For 13 crystals that contain zirconium, density and volume per atom were calculated with rigid-ion Morse using LAMMPS and are tabulated below. The formula alone gives the mean atomic mass. It is not a calculated result.

```
crystal             density (g/cm³)  volume per atom (Å³)  mean atomic mass (u)
Ba3ZrTiSnO9 (Amm2)            6.496                  13.9                  54.3
Ba4MgZr5O15 (Cmmm)            5.775                  14.6                  50.8
Sr2Zr7O16 (R-3)               5.437                  13.1                  42.8
ZrSiGe2O8 (Pmmm)              5.393                  10.1                  32.7
ZrSnO4 (C2/m)                 5.219                  14.5                  45.7
ZrGeO4 (P2/c)                 5.167                  12.2                  38.0
Zr2TiSnO8 (I-4m2)             5.117                  12.9                  39.8
Sr3Zr2O7 (I4/mmm)             5.065                  15.2                  46.4
Zr2TiGeO8 (Cm)                4.454                  13.4                  35.9
Mg2ZrSnO6 (Fm-3m)             4.410                  13.3                  35.5
ZrGe3O8 (Pm)                  4.248                  14.2                  36.4
Ca3Zr2O7 (I4/mmm)             4.003                  14.3                  34.6
ZrSi2GeO8 (P3m1)              2.243                  21.5                  29.0
```

Crystals with a higher mean atomic mass mostly have a higher density. The trend does not hold for Sr3Zr2O7 and ZrSiGe2O8. Sr3Zr2O7 has the higher mean atomic mass, 46.4 u against 32.7 u, but its density is lower, 5.065 g/cm³ against 5.393 g/cm³. Sr3Zr2O7 has heavier atoms yet is less dense than ZrSiGe2O8, because they take up more room: 15.2 Å³ per atom against 10.1 Å³. At 6.496 g/cm³, the density of Ba3ZrTiSnO9 is the highest density in the table. At 2.243 g/cm³, that of ZrSi2GeO8 is the lowest density.